Listed here are 11 sheets that contain selenium, each with its layer spacing and mean nearest-neighbour distance as calculated in VASP at the rev-vdW-DF2 level.

| crystal | form | layer spacing (Å) | mean nearest-neighbour distance (Å) |
|---|---|---|---|
| Ge2Sn2Te3Se | 2 layers | 11.8824 | 2.8014 |
| Pt2SnSe4S2 | 2 layers | 5.7985 | 2.4805 |
| GeSnSe2 | 3 layers | 5.6353 | 2.6403 |
| GeSb2Te3Se | 2 layers | 13.6449 | 2.9290 |
| AlCuSe2 | 3 layers | 6.5066 | 2.5020 |
| TaSe2 | 2 layers | 6.2721 | 2.6043 |
| GaTlTeSe | 3 layers | 8.2724 | 2.6923 |
| W2SeS3 | 3 layers | 6.3096 | 2.4348 |
| ScGe2SbSe5 | turned 180°, Se over a deeper Se | 16.1328 | 2.7597 |
| Ga2TeSe | parallel, Te over Ga | 8.2418 | 2.5218 |
| Sc2GeTe2Se2 | turned 180°, Se over Te | 14.6657 | 2.7208 |

On the whole, the mean nearest-neighbour distance follows the layer spacing: where the layer spacing is larger, the mean nearest-neighbour distance tends to be larger too. The tendency does not hold for AlCuSe2 and GeSnSe2. Although the layer spacing of AlCuSe2 is larger (6.5066 Å against 5.6353 Å), its mean nearest-neighbour distance is smaller than that of GeSnSe2 (2.5020 Å against 2.6403 Å). The layer spacing ranges from 5.6353 Å for GeSnSe2 up to 16.1328 Å for ScGe2SbSe5.